**Screening crystals of two elements by elastic constant C44, density and volume per atom**

The table below lists the elastic constant C44, density and volume per atom of 11 crystals of two elements, calculated with PET-OMAD-S+D3(BJ) in UPET. The mean atomic mass depends only on the formula, so it is not a result of the calculations.

\begin{tabular}{lrrrr}
\hline
crystal & C44 (GPa) & mean atomic mass (u) & density (g/cm³) & volume per atom (Å³) \\
\hline
Au2O (Pn-3m) & 3.82 & 136.6 & 13.6 & 16.7 \\
SnO2 (rutile) & 89.45 & 50.2 & 6.9 & 12.0 \\
Sn3N4 (I-43d) & 67.95 & 58.9 & 6.8 & 14.3 \\
InSb (wurtzite) & 15.71 & 118.3 & 5.9 & 33.3 \\
SrSe (rock salt) & 18.94 & 83.3 & 4.8 & 28.5 \\
ScN (rock salt) & 169.84 & 29.5 & 4.5 & 10.8 \\
AlN (rock salt) & 306.68 & 20.5 & 4.2 & 8.1 \\
BaCl2 (fluorite) & 5.68 & 69.4 & 3.8 & 30.7 \\
MgCl2 (CdI2 type) & 11.45 & 31.7 & 2.5 & 20.9 \\
MgCl2 (R-3m) & 5.35 & 31.7 & 2.5 & 21.0 \\
Na2O (Pn-3m) & 37.23 & 20.7 & 1.7 & 20.1 \\
\hline
\end{tabular}

There is a general trend for the volume per atom to fall as the elastic constant C44 rises, although it does not hold for every crystal. The trend has exceptions. InSb has a higher elastic constant C44 than Au2O (15.71 GPa against 3.82 GPa), yet its volume per atom, 33.3 Å³, is larger than that of Au2O, 16.7 Å³. The tendency fails for SrSe and MgCl2 (CdI2 type) as well. Although SrSe is the one with the higher elastic constant C44, at 18.94 GPa versus 11.45 GPa, its volume per atom of 28.5 Å³ is larger than the 20.9 Å³ of MgCl2 (CdI2 type). Mean elastic constant C44: 181.49 GPa for the 3 crystals that contain nitrogen, 23.45 GPa for all others. Of all the crystals in the table, AlN has the highest elastic constant C44 (306.68 GPa) and Au2O has the lowest elastic constant C44 (3.82 GPa).